We look at the formation energy and density of 15 crystals that contain tungsten. The numbers are calculated, not measured. The method is rSCAN, and the program is VASP. Mean atomic mass needs no calculation of the crystal. The formula fixes it.

```
crystal	mean atomic mass (u)	formation energy (eV/atom)	density (g/cm³)
Ta2RuW (Heusler)	161.7	-0.3107	16.6
PtWGe (P-62m)	150.5	0.1270	16.3
WN (WC type)	98.9	-0.1954	16.1
Ta4WN5 (P-6m2)	97.8	-1.1324	15.2
Hf2W3N5 (I4/mmm)	97.9	-0.7695	15.2
HfWN2 (P-6m2)	97.6	-0.9762	15.0
TiTa2W (Heusler)	148.4	-0.0074	14.5
WGe (WC type)	128.2	0.2371	13.4
AlWN2 (P3m1)	59.7	-0.7907	9.0
WMoSb2P2 (Cm)	97.5	-0.0749	8.9
WMoSbAsP2 (Cm)	89.7	-0.1378	8.7
MgZnW2O8 (P2)	48.8	-2.4089	7.4
BaWO4 (I4_1/a)	64.2	-2.8645	6.4
ReWMoO9 (P3m1)	50.8	-2.0021	6.2
NbAl10W (P312)	45.5	-0.2201	4.9
```

Ta2RuW has the highest density here, 16.6 g/cm³. NbAl10W has the lowest, 4.9 g/cm³. Crystals with a higher density mostly have a higher mean atomic mass as well. This is a tendency, not a strict rule.

Compare Ta4WN5 with WGe. The density of Ta4WN5 is higher, 15.2 g/cm³ against 13.4 g/cm³. But the mean atomic mass of Ta4WN5 is lower, 97.8 u against 128.2 u. The less dense crystal here is WGe. This holds although its atoms are heavier. Its volume per atom is 15.859 Å³. For Ta4WN5, the volume per atom is only 10.648 Å³. The extra room more than cancels the extra mass. Likewise, compare Hf2W3N5 with TiTa2W. The density of Hf2W3N5 is 15.2 g/cm³, and that of TiTa2W is 14.5 g/cm³. The higher density belongs to Hf2W3N5. The mean atomic mass of Hf2W3N5 is nevertheless lower, with 97.9 u against 148.4 u. TiTa2W is less dense than Hf2W3N5, even with heavier atoms. The explanation lies in how much room they take. In TiTa2W, each atom occupies 16.995 Å³. In Hf2W3N5, each occupies 10.690 Å³. With density set by mass over volume per atom, this is the full reason. For PtWGe and WN, the density nearly matches, at 16.3 g/cm³ and 16.1 g/cm³. The mean atomic mass clearly does not, at 150.5 u and 98.9 u. Calculations of this kind do not show whether all of these crystals can be made. Some of them exist only on paper.